The table below lists the volume per atom and density of 13 crystals of three elements, as calculated with revPBE in SIESTA. No calculation is needed for the mean atomic mass, since it follows from the formula alone.

| crystal | structure | mean atomic mass (u) | volume per atom (Å³) | density (g/cm³) |
|---|---|---|---|---|
| AuPdSn8 | C222 | 125 | 26.589 | 7.8 |
| Na2ZnGe | Cmcm | 46 | 24.528 | 3.1 |
| NaMgAs | P4/nmm | 41 | 24.355 | 2.8 |
| Al2AsP | P3m1 | 40 | 22.621 | 2.9 |
| Zn2SeS | P-6m2 | 60 | 18.428 | 5.4 |
| TaInO4 | Cmcm | 60 | 15.732 | 6.3 |
| VNi4Si10 | R-3m | 38 | 14.050 | 4.5 |
| HfCo2Si2 | I4/mmm | 71 | 13.613 | 8.6 |
| Sc3GaN4 | P-6m2 | 33 | 13.319 | 4.1 |
| PtWO4 | P2/c | 74 | 12.460 | 9.8 |
| Ta3WO8 | Cmmm | 71 | 11.938 | 9.9 |
| Ta2NbN3 | R32 | 83 | 11.057 | 12.4 |
| TaNb5N6 | P-62m | 61 | 10.895 | 9.3 |

- Across the table, crystals with a larger volume per atom mostly have a lower density, although the link is not strict.
- Not every pair fits the tendency. The volume per atom of AuPdSn8 (26.589 Å³) is larger than that of Sc3GaN4 (13.319 Å³), but the density of AuPdSn8, 7.8 g/cm³, is higher than the 4.1 g/cm³ found for Sc3GaN4.
- With a mean atomic mass of 125 u against 33 u, the atoms of AuPdSn8 are heavier on average than those of Sc3GaN4. As density is this mass divided by the volume per atom, it is this difference that makes AuPdSn8 the denser crystal despite its larger volume per atom.
- Looking at the volume per atom column, AuPdSn8 stands at the top with 26.589 Å³, whereas TaNb5N6, at 10.895 Å³, has the smallest volume per atom of the table.
- A mean volume per atom of 11.757 Å³ is found for the 3 crystals that contain nitrogen, and one of 18.431 Å³ for the remaining crystals.